Calculations with r2SCAN in VASP give the density and minimum direct gap of 8 crystals of three elements. The table collects the results.

\begin{tabular}{lrrr}
\hline
crystal & structure & density (g/cm³) & minimum direct gap (eV) \\
\hline
AlBO3 & R-3c & 3.6 & 6.960 \\
ZrGeO4 & I-4m2 & 5.1 & 4.016 \\
K2PtF6 & P-3m1 & 4.9 & 3.021 \\
YAgTe2 & P3m1 & 5.9 & 2.002 \\
Zn2CdSe3 & Cmc2\_1 & 5.4 & 1.567 \\
CuBiO2 & Pma2 & 7.6 & 1.248 \\
AgAuF4 & I4/mcm & 7.2 & 1.109 \\
ZrAlAu & half-Heusler & 8.4 & 0.737 \\
\hline
\end{tabular}

Of all entries, ZrAlAu has the highest density (8.4 g/cm³). At the other end stands AlBO3, with 3.6 g/cm³. On the whole, the density is lower where the minimum direct gap is larger. This is a tendency, not a law. ZrGeO4 is an exception. Its minimum direct gap is larger than that of K2PtF6 (4.016 eV against 3.021 eV). Yet its density, 5.1 g/cm³, is higher than that of K2PtF6, 4.9 g/cm³.